Calculated values of maximum atomic spin moment, c-axis Drude plasma energy and degree of spin polarisation near the Fermi level follow for 6 crystals that contain aluminium. Method: PBEsol. Program: unnamed code.

```
crystal	max. spin moment of an atom (μB)	c-axis Drude plasma energy (eV)	degree of spin polarisation (%)
NbAlCo2 (P4/mmm)	0.74	5.394	2
TiAlNiAg (P4mm)	0.26	4.142	3
TaAlCo2 (P4/mmm)	0.72	5.594	3
Ti2AlAg (I4/mmm)	0.24	4.042	5
TiAl5 (R32)	0.20	3.914	5
AlCoCu2 (P4mm)	0.23	3.667	11
```

The c-axis Drude plasma energy of TaAlCo2 is the highest in the set (5.594 eV). The c-axis Drude plasma energy of AlCoCu2 is the lowest (3.667 eV). Sorting by maximum atomic spin moment roughly sorts by c-axis Drude plasma energy too. A larger maximum atomic spin moment mostly means a higher c-axis Drude plasma energy.

An exception: NbAlCo2 has a larger maximum atomic spin moment than TaAlCo2 (0.74 μB, 0.72 μB), but a lower c-axis Drude plasma energy (5.394 eV, 5.594 eV). The 3 crystals that contain titanium have a mean c-axis Drude plasma energy of 4.033 eV. The others average 4.885 eV.